The table below lists the estimated Vickers hardness, minimum direct gap and density of 13 crystals that contain germanium, all calculated with PBE in GPAW.

| crystal | estimated Vickers hardness (GPa) | minimum direct gap (eV) | density (g/cm³) |
|---|---|---|---|
| GeC7 (P-43m) | 46.1 | 2.4 | 4.48 |
| Si5GeSnC5 (R3) | 18.8 | 2.2 | 4.19 |
| SiGe5N8 (F-43m) | 26.4 | 1.9 | 5.99 |
| GeC3 (P-4m2) | 33.5 | 1.4 | 5.14 |
| Si7Ge (P-4m2) | 9.1 | 0.7 | 2.67 |
| Si3Ge (P-4m2) | 8.9 | 0.7 | 3.06 |
| Si3Ge5 (P-43m) | 8.0 | 0.6 | 4.12 |
| Si5Ge3 (P-43m) | 8.6 | 0.5 | 3.43 |
| Si7Ge (P-43m) | 9.1 | 0.4 | 2.68 |
| SiGe3 (P-4m2) | 7.6 | 0.4 | 4.44 |
| Si6GeSn (R3m) | 7.8 | 0.3 | 3.31 |
| Si3Ge2Sn (Imm2) | 7.0 | 0.2 | 4.04 |
| Si6GeSn (P-42m) | 7.9 | 0.2 | 3.31 |

The estimated Vickers hardness ranged from 7.0 GPa for Si3Ge2Sn to 46.1 GPa for GeC7, so these two crystals had the lowest and the highest estimated Vickers hardness in the set. The estimated Vickers hardness and the minimum direct gap mostly rose together: crystals with a higher estimated Vickers hardness generally showed a larger minimum direct gap.

The tendency did not hold for Si7Ge (P-43m) and Si3Ge5. Although the estimated Vickers hardness of Si7Ge (P-43m) was higher (9.1 GPa, compared with 8.0 GPa), its minimum direct gap came out smaller (0.4 eV, compared with 0.6 eV). The 3 crystals that contain carbon had a mean estimated Vickers hardness of 32.8 GPa, against 10.0 GPa for the remaining crystals.